Density of states near the Fermi level and formation energy for crystals that contain arsenic

The data cover 9 crystals that contain arsenic. Their density of states near the Fermi level and formation energy were computed in VASP at the r2SCAN level. The column with the mean atomic mass comes from the formula alone.

| crystal | structure | DOS within 0.2 eV of the Fermi level (states/eV per atom) | mean atomic mass (u) | formation energy (eV/atom) |
|---|---|---|---|---|
| AlBSbAs | Pmm2 | 0.0 | 59 | 0.092 |
| Ga2In2AsN3 | Pm | 0.1 | 61 | −0.035 |
| Ba2TaAsO6 | P4/mmm | 0.0 | 63 | −2.710 |
| Ga2InBAs4 | P3m1 | 0.0 | 71 | −0.124 |
| RbWAs2F | P4/mmm | 0.6 | 88 | −0.577 |
| Ga2BiAs | P-4m2 | 0.4 | 106 | −0.169 |
| Cd2AsI | P-6m2 | 0.2 | 107 | −0.268 |
| CoPdBiAs | Pmm2 | 0.7 | 112 | −0.032 |
| GaPt6As | P4/mmm | 0.6 | 164 | −0.206 |

As a rule, a higher mean atomic mass comes with a higher density of states near the Fermi level. The trend is clear but not strict. Ga2InBAs4 and Ga2In2AsN3 form an exception. The mean atomic mass of Ga2InBAs4 is 71 u, against 61 u for Ga2In2AsN3. The density of states near the Fermi level of Ga2InBAs4 is 0.0 states/eV per atom, which is lower than the 0.1 states/eV per atom of Ga2In2AsN3.

The calculations cover crystals that may never have been made. Some of them exist only on paper.